# Calculated maximum gap near the Fermi level and maximum atomic spin moment of point defects in crystals that contain silicon

For 10 point defects in crystals that contain silicon, the maximum gap near the Fermi level and maximum atomic spin moment were calculated with PBEsol using SIESTA. The results are collected in the following table. The geometries were taken from an earlier relaxation carried out with PBE.

\begin{tabular}{lrrrr}
\hline
crystal & crystal structure & defect & max. gap near the Fermi level (eV) & max. spin moment of an atom (μB) \\
\hline
ZrHfSi2O8 & I-4 & Ga-doped, cell of 24 atoms & 4.167 & 0.11 \\
Si2Ge3SnN8 & Pm & Ge vacancy (site 1 of 3), cell of 27 atoms & 1.087 & 0.96 \\
SiGeN2O & Cm & Si vacancy, cell of 29 atoms & 2.232 & 0.88 \\
Hf3Si3N8 & R3 & C-doped, cell of 28 atoms & 1.495 & 0.51 \\
MnSiN2 & Pna2\_1 & Bi-doped, cell of 32 atoms & 0.679 & 4.03 \\
K6Si2O7 & P2\_1/c & K vacancy (site 1 of 3), cell of 29 atoms & 3.546 & 0.12 \\
ZrSiO4 & I4\_1/a & Ta-doped, cell of 24 atoms & 3.354 & 0.72 \\
Si3SnO8 & Immm & Ag-doped, cell of 48 atoms & 2.361 & 0.38 \\
Si3Ge3N8 & Pm & Si vacancy (site 1 of 3), cell of 27 atoms & 2.158 & 0.43 \\
SiGeO4 & Cc & Ge vacancy (site 1 of 2), cell of 23 atoms & 2.491 & 0.95 \\
\hline
\end{tabular}

No crystal in the table exceeds the maximum atomic spin moment of Bi-doped MnSiN2, which is 4.03 μB, and none falls below that of Ga-doped ZrHfSi2O8, which is 0.11 μB. In general, the maximum atomic spin moment is smaller where the maximum gap near the Fermi level is larger, with some exceptions.

Not every pair follows the trend, however. The Ge vacancy in SiGeO4 has a larger maximum gap near the Fermi level than C-doped Hf3Si3N8, with 2.491 eV compared with 1.495 eV, but its maximum atomic spin moment of 0.95 μB is larger than the 0.51 μB of C-doped Hf3Si3N8. The comparison of Ta-doped ZrSiO4 with Ag-doped Si3SnO8 gives a further counterexample. Here Ta-doped ZrSiO4 has the larger maximum gap near the Fermi level (3.354 eV versus 2.361 eV), and its maximum atomic spin moment, at 0.72 μB, is nevertheless larger than the value of 0.38 μB for Ag-doped Si3SnO8.